**Computed maximum shift of a host atom and defect formation energy of carbon interstitials**

The table lists maximum shift of a host atom and defect formation energy for 8 carbon interstitials, calculated at the PET-OMat-S level with UPET.

| crystal | crystal structure | defect | max. shift of a host atom (Å) | defect formation energy (eV) |
|---|---|---|---|---|
| Ag | fcc | C interstitial, cell of 28 atoms | 0.09 | 3.80 |
| TiNbAlC | P-3m1 | C interstitial, cell of 33 atoms | 0.10 | 1.27 |
| TiNbGe4 | Amm2 | C interstitial, cell of 31 atoms | 0.23 | 2.73 |
| Ta2NbC3 | I4/mmm | C interstitial, cell of 31 atoms | 0.34 | 5.29 |
| Si6Ge5C | P3m1 | C interstitial, cell of 37 atoms | 0.42 | 3.72 |
| ZrCr2N3 | I4/mmm | C interstitial, cell of 25 atoms | 0.77 | 2.36 |
| PdSbSe | P2_13 | C interstitial, cell of 25 atoms | 0.90 | 3.84 |
| CrAgTe2 | R3m | C interstitial, cell of 29 atoms | 2.58 | 2.90 |

The C interstitial in CrAgTe2 has the largest maximum shift of a host atom in the table (2.58 Å), and the C interstitial in Ag has the smallest maximum shift of a host atom (0.09 Å). Knowing the defect formation energy of a crystal here says little about its maximum shift of a host atom. The 3 crystals that contain niobium have a mean maximum shift of a host atom of 0.22 Å, the others one of 0.95 Å. Defect energies are given for neutral defects, with atoms exchanged with the pure elements.